# Data set of point defects in crystals that contain nitrogen with distance to the site's neighbours and change in volume per atom

With PET-OMat-S in UPET 0.3.1, the distance to the site's neighbours and change in volume per atom were calculated for 12 point defects in crystals that contain nitrogen. The table collects the results.

| crystal | crystal structure | defect | mean distance to neighbours (Å) | change in volume (%) |
|---|---|---|---|---|
| AlGaB3N5 | R3m | 5% O | 1.90 | −0.097 |
| SiGe5N8 | Pm | 20% In | 2.07 | 6.945 |
| Si3Ge3N8 | P-6 | 12.5% O | 1.94 | 2.954 |
| GaN | wurtzite | V-doped, cell of 48 atoms | 1.95 | 0.177 |
| CaCd2C3N6 | C2/m | 5.56% O | 1.22 | 0.803 |
| GaAlN2 | R-3m | 6.25% Ge | 2.06 | 0.114 |
| TiCrN2 | P4/mmm | Mn-doped, cell of 32 atoms | 2.13 | 0.320 |
| Sc2AlN3 | Immm | 6.67% Si, −1.5% biaxial strain in the (001) plane | 2.37 | 2.932 |
| Ca3BiN | Pm-3m | 14.3% Sn | 3.43 | −0.398 |
| TaNbN2 | Pmc2_1 | 25% Ti | 2.04 | −0.503 |
| ZrTiN2 | Cmmm | 25% Sn | 2.23 | 3.965 |
| ZrTiN | Cmmm | 25% O | 2.22 | −0.286 |

Of all entries, Ca3BiN with 14.3% Sn has the largest distance to the site's neighbours (3.43 Å) and CaCd2C3N6 with 5.56% O the smallest (1.22 Å). No clear connection between change in volume per atom and distance to the site's neighbours can be seen in these data.